## Exercise: comparing electron affinity, band gap and ionisation energy across films with (010) faces

Here we look at 9 films with (010) faces. Their electron affinity, band gap and ionisation energy were calculated with SCAN, using VASP, and are collected in the table. The atomic positions and cell shapes come from an earlier relaxation with PBEsol.

\begin{tabular}{lrrrrr}
\hline
crystal & crystal structure & film & electron affinity (eV) & band gap (eV) & ionisation energy (eV) \\
\hline
HfSiO4(010) & Cmmm & 13.0 Å & 5.6 & 2.0 & 7.6 \\
CdGeSnO4(010) & – & 10 Å, Ge at the surface & 4.5 & 1.8 & 6.3 \\
Ta2O5(010) & Cmmm & 19.5 Å & 4.6 & 1.3 & 5.9 \\
Al2In3SbP4(010) & Cm & 8.2 Å & 4.0 & 1.5 & 5.5 \\
GaIn3N4(010) & Cm & 5.2 Å & 4.8 & 0.7 & 5.5 \\
Mg2SeS(010) & Pmmn & 16.0 Å & 2.7 & 2.6 & 5.2 \\
Sn2Pb3Te3Se2(010) & Imm2 & 12.5 Å & 3.5 & 0.6 & 4.2 \\
HfO2(010) & P2\_1/c & 10.3 Å & 1.6 & 2.2 & 3.8 \\
Sc3AlN4(010) & P2\_1/m & 6.2 Å & 2.3 & 1.5 & 3.8 \\
\hline
\end{tabular}

Crystals with a higher ionisation energy mostly have a larger electron affinity as well. Check CdGeSnO4(010) and GaIn3N4(010) for yourself. CdGeSnO4(010) has the higher ionisation energy (6.3 eV, against 5.5 eV for GaIn3N4(010)), yet its electron affinity (4.5 eV) is smaller than that of GaIn3N4(010) (4.8 eV). Of the crystals in the table, 4 contain oxygen. Their mean ionisation energy is 5.9 eV, compared with 4.8 eV for all the others.